Here are the distance to the site's neighbours, gap between filled and empty levels, maximum atomic spin moment and change in volume per atom of 9 point defects in crystals that contain germanium, as obtained from PBE calculations with VASP.

```
crystal    crystal structure                      defect  mean distance to neighbours (Å)  gap between filled and empty levels (eV)  max. spin moment of an atom (μB)  change in volume (%)
Rb2GeS3                 C2/m                     5.56% N                             1.82                                      0.66                               0.6                -1.847
Zr3GeO8                I-42m                     8.33% V                             1.87                                      0.29                               0.9                -0.841
RuGeS                 Pmn2_1  Al-doped, cell of 24 atoms                             2.52                                      0.00                               0.2                 0.173
Zn2GeSnN4                 Pc                     6.25% C                             2.07                                      0.00                               0.2                 0.519
Ge3N4                  I-43d                     6.25% C                             1.92                                      0.83                               0.4                 1.026
Ge2SnN4                   Cc                      25% Fe                             1.92                                      0.00                               3.1                 1.140
Mg2SiGeN4                 Pc   O-doped, cell of 32 atoms                             2.03                                      0.09                               0.3                 1.295
Si2GeN4                   Pm                     6.25% C                             1.83                                      0.46                               0.4                 1.339
Mg4GeSnO8               P3m1  Li-doped, cell of 28 atoms                             2.38                                      0.00                               0.2                 2.442
```

Split the table into the 3 crystals that contain tin and the others: the mean gap between filled and empty levels is 0.00 eV for the first group and 0.39 eV for the second. The gap between filled and empty levels and the distance to the site's neighbours tend to move in opposite directions in this table. Compare Ge3N4 with 6.25% C with Si2GeN4 with 6.25% C: at 0.83 eV against 0.46 eV, the gap between filled and empty levels of Ge3N4 with 6.25% C is larger, while its distance to the site's neighbours of 1.92 Å is larger than the 1.83 Å of Si2GeN4 with 6.25% C.